Calculations with PW91, performed in ABINIT 10.8.3, provide the minimum direct gaps of the 13 crystals that contain oxygen tabulated below. All calculations used structures that had previously been relaxed with PBE. Unlike the other columns, the mean atomic mass is derived from the formula alone and not from the calculations.

| crystal | mean atomic mass (u) | minimum direct gap (eV) |
|---|---|---|
| HfO2 (I4_1/amd) | 70.2 | 4.72 |
| LaGa2BiO6 (R3) | 58.3 | 3.17 |
| Ba2ZrSnO6 (Fm-3m) | 58.1 | 3.71 |
| GaIn3O6 (R-3) | 51.0 | 1.21 |
| SnO2 (Cc) | 50.2 | 2.09 |
| GaI3O9 (P6_3) | 45.7 | 3.29 |
| NbInO4 (Cmmm) | 45.3 | 1.99 |
| ZrO2 (P4_2/nmc) | 41.1 | 4.12 |
| Zr3GeO8 (C2/m) | 39.5 | 2.15 |
| KNbSO2 (P4mm) | 39.2 | 1.69 |
| Zr2GeO6 (C2) | 39.0 | 4.63 |
| Y2ScNbO7 (Cm) | 38.9 | 4.27 |
| VInO4 (Cmmm) | 38.3 | 0.62 |

Within this set, the mean atomic mass shows no evident dependence on the minimum direct gap. The crystals HfO2 and Zr2GeO6 have nearly the same minimum direct gap (4.72 eV and 4.63 eV) but clearly different values of mean atomic mass (70.2 u and 39.0 u).